## Table of degree of spin polarisation near the Fermi level, Fermi velocity and net spin moment per atom, crystals that contain cobalt

This table holds calculated degree of spin polarisation near the Fermi level, Fermi velocity and net spin moment per atom for 8 crystals that contain cobalt. The calculations used PBEsol as implemented in Quantum ESPRESSO 7.5. The column of mean atomic mass comes from the chemical formula alone.

```
crystal                degree of spin polarisation (%)  mean atomic mass (u)  mean Fermi velocity (×10⁵ m/s)  net moment per atom (μB)
MnCoSb (half-Heusler)                               96                  78.5                             3.6                     1.000
MnCo (CsCl type)                                    82                  56.9                             2.8                     2.004
Co2NiPt (Cmmm)                                      69                  92.9                             3.2                     1.140
ZnCrFeCo (F-43m)                                    41                  58.0                             1.2                     1.703
TaAlCoRu (Pmmm)                                     36                  92.0                             3.2                     0.156
In2CoCu (P4/mmm)                                    18                  88.0                             5.8                     0.159
CoRu3 (Imm2)                                         5                  90.5                             4.0                     0.170
MnAl2Co (P4/mmm)                                     3                  42.0                             3.6                     0.516
```

Range of the Fermi velocity: from 1.2 ×10⁵ m/s for ZnCrFeCo to 5.8 ×10⁵ m/s for In2CoCu. Where the net spin moment per atom is larger, the Fermi velocity is usually lower. MnCoSb runs against this: its net spin moment per atom is larger than that of TaAlCoRu (1.000 μB against 0.156 μB), yet its Fermi velocity is higher (3.6 ×10⁵ m/s against 3.2 ×10⁵ m/s). TaAlCoRu (0.156 μB) and In2CoCu (0.159 μB) match in net spin moment per atom. Their Fermi velocity differs: 3.2 ×10⁵ m/s for TaAlCoRu, 5.8 ×10⁵ m/s for In2CoCu.